### Defect formation energy and maximum shift of a host atom across a set of point defects in crystals that contain silicon

Each row of the table belongs to one of 18 point defects in crystals that contain silicon and gives defect formation energy and maximum shift of a host atom, calculated with PET-MAD-S 1.6 in UPET.

| crystal | crystal structure | defect | defect formation energy (eV) | max. shift of a host atom (Å) |
|---|---|---|---|---|
| TaW3Si8 | Pmmm | W vacancy (site 1 of 2), cell of 23 atoms | 4.1 | 0.04 |
| HfTi3Si8 | C222 | Ti vacancy (site 1 of 2), cell of 23 atoms | 4.0 | 0.17 |
| Si7C | P-4m2 | Si vacancy (site 2 of 4), cell of 31 atoms | 3.2 | 0.33 |
| Si9GeC2 | Cm | Si vacancy (site 9 of 9), cell of 23 atoms | 2.4 | 0.51 |
| Pd5PtSi2Ge | Pm | Si vacancy (next to 8 Pd and 1 Pt), cell of 26 atoms | 2.4 | 0.17 |
| ScNbSi2 | Pmc2_1 | Si vacancy (next to 4 Nb, 3 Sc and 2 Si), cell of 31 atoms | 2.3 | 0.21 |
| NiPd2PtSi4 | Pm | Pd vacancy (next to 2 Pd, 2 Pt and 6 Si), cell of 31 atoms | 2.1 | 0.27 |
| AlMo6Si | Pm-3 | Mo-on-Al antisite, cell of 32 atoms | 1.8 | 0.02 |
| ZrPtSi | Pnma | Si-on-Pt antisite, cell of 24 atoms | 1.8 | 0.17 |
| SiGe2C | Cm | Ge vacancy (next to 4 Ge), cell of 31 atoms | 0.9 | 0.45 |
| WSiGe | I4mm | Ge-on-Si antisite, −1% biaxial strain in the (001) plane, cell of 27 atoms | 0.7 | 0.02 |
| Si4Ge2SnC3 | P3m1 | Ge vacancy (4-fold site), cell of 29 atoms | 0.6 | 0.44 |
| NiSi | P2_13 | Ni vacancy, cell of 31 atoms | 0.2 | 0.19 |
| SiGe2 | P3m1 | Ge-on-Si antisite (site 2 of 4), cell of 36 atoms | 0.0 | 0.05 |
| Si3C | P3m1 | Si vacancy (site 1 of 9), cell of 35 atoms | 0.0 | 0.46 |
| PdPt3Si2 | Amm2 | Pd-on-Pt antisite (site 1 of 4), cell of 36 atoms | -0.1 | 0.05 |
| Si2GeC | P3m1 | C vacancy, +2% biaxial strain in the (0001) plane, cell of 35 atoms | -0.1 | 1.53 |
| Ga2CuSiN4 | P-6m2 | N vacancy (next to 3 Cu), cell of 31 atoms | -1.0 | 0.35 |

The defect formation energy does not follow the maximum shift of a host atom in any clear way across these crystals. The defect formation energy is highest for the W vacancy in TaW3Si8 (4.1 eV) and lowest for the N vacancy in Ga2CuSiN4 (-1.0 eV).

Here every defect is neutral, and atoms are taken from or added to the pure elements.